Table of work function and density of states near the Fermi level for films that contain molybdenum

LDA calculations in SIESTA 5.4.2 supply the work function and density of states near the Fermi level for the 16 films that contain molybdenum of this table. Before these calculations, the structures had been relaxed with PBEsol.

```json
[
  {"crystal": "NiPtMo(100)", "crystal structure": "Imm2", "film": "5.4 Å", "work function (eV)": 4.858, "DOS within 0.2 eV of the Fermi level (states/eV per atom)": 0.78},
  {"crystal": "TiMoSi4(001)", "crystal structure": "P2/c", "film": "11.8 Å", "work function (eV)": 4.816, "DOS within 0.2 eV of the Fermi level (states/eV per atom)": 0.47},
  {"crystal": "WMo(010)", "crystal structure": "Cmmm", "film": "6.7 Å", "work function (eV)": 4.771, "DOS within 0.2 eV of the Fermi level (states/eV per atom)": 0.82},
  {"crystal": "MoCS(010)", "crystal structure": "Cmc2_1", "film": "5.0 Å", "work function (eV)": 4.767, "DOS within 0.2 eV of the Fermi level (states/eV per atom)": 0.31},
  {"crystal": "CrMo(010)", "crystal structure": "Cmmm", "film": "8.5 Å", "work function (eV)": 4.551, "DOS within 0.2 eV of the Fermi level (states/eV per atom)": 1.08},
  {"crystal": "MoSi2(001)", "crystal structure": "I4/mmm", "film": "11.7 Å", "work function (eV)": 4.542, "DOS within 0.2 eV of the Fermi level (states/eV per atom)": 0.34},
  {"crystal": "TiNi2Pt2Mo(010)", "crystal structure": "Cm", "film": "4.1 Å", "work function (eV)": 4.540, "DOS within 0.2 eV of the Fermi level (states/eV per atom)": 1.22},
  {"crystal": "Co2NiMo2(110)", "crystal structure": "I4/mmm", "film": "7.4 Å", "work function (eV)": 4.418, "DOS within 0.2 eV of the Fermi level (states/eV per atom)": 1.50},
  {"crystal": "MoN(11-20)", "crystal structure": "P6_3/mmc", "film": "7.1 Å", "work function (eV)": 4.333, "DOS within 0.2 eV of the Fermi level (states/eV per atom)": 0.60},
  {"crystal": "MoGe2(001)", "crystal structure": "Pnma", "film": "17.1 Å", "work function (eV)": 3.958, "DOS within 0.2 eV of the Fermi level (states/eV per atom)": 0.31},
  {"crystal": "TiMoN2(11-20)", "crystal structure": "P-6m2", "film": "4.3 Å", "work function (eV)": 3.864, "DOS within 0.2 eV of the Fermi level (states/eV per atom)": 0.67},
  {"crystal": "HfMoCN(11-20)", "crystal structure": "P3m1", "film": "5.9 Å", "work function (eV)": 3.817, "DOS within 0.2 eV of the Fermi level (states/eV per atom)": 0.60},
  {"crystal": "Nb2WMo2(0001)", "crystal structure": "R-3m", "film": "9.2 Å", "work function (eV)": 3.784, "DOS within 0.2 eV of the Fermi level (states/eV per atom)": 0.89},
  {"crystal": "WMo5(100)", "crystal structure": "P2/m", "film": "5.4 Å", "work function (eV)": 3.775, "DOS within 0.2 eV of the Fermi level (states/eV per atom)": 1.23},
  {"crystal": "ZrMoN2(11-20)", "crystal structure": "P-6m2", "film": "8.8 Å", "work function (eV)": 3.597, "DOS within 0.2 eV of the Fermi level (states/eV per atom)": 0.48},
  {"crystal": "TiCoMo(010)", "crystal structure": "Ima2", "film": "8.8 Å", "work function (eV)": 3.417, "DOS within 0.2 eV of the Fermi level (states/eV per atom)": 1.21}
]
```

NiPtMo(100) has the largest work function in the table (4.858 eV). The smallest belongs to TiCoMo(010) (3.417 eV). Across these crystals, the work function gives no clear guide to the density of states near the Fermi level. A near match in work function (3.817 eV for HfMoCN(11-20), 3.775 eV for WMo5(100)) comes with a clear gap in density of states near the Fermi level (0.60 states/eV per atom against 1.23 states/eV per atom). Averaged over the 3 crystals that contain nickel, the work function is 4.605 eV, against 4.153 eV for the rest.